What follows is a table of 8 point defects in crystals that contain chlorine together with their maximum shift of a host atom and maximum gap near the Fermi level. The values are not measured but calculated, using rVV10 as implemented in the unnamed plane-wave code.

```
crystal	crystal structure	defect	max. shift of a host atom (Å)	max. gap near the Fermi level (eV)
Ag2ReCl6	R-3	O interstitial, cell of 37 atoms	1.221	0.38
MoCl3	C2/m	Mo interstitial, cell of 33 atoms	0.761	0.32
PaCl5	C2/c	Cl vacancy (site 1 of 3), cell of 35 atoms	0.835	2.25
ZrI2Cl2	P2/c	Cl vacancy, cell of 29 atoms	0.299	1.53
MgCl2	CdI2 type	Li interstitial, +1% biaxial strain in the (0001) plane, cell of 28 atoms	0.309	4.86
BiCl	C2/m	Bi vacancy (3-fold site), cell of 23 atoms	1.529	0.34
CrCl3	R-3	Cr vacancy, cell of 31 atoms	0.181	1.27
CoCl2	C2/m	Cl vacancy, cell of 35 atoms	0.258	0.36
```

Among these crystals the maximum shift of a host atom is largest for the Bi vacancy in BiCl, at 1.529 Å, and smallest for the Cr vacancy in CrCl3, at 0.181 Å. No clear connection between the maximum gap near the Fermi level and the maximum shift of a host atom can be made out in this table.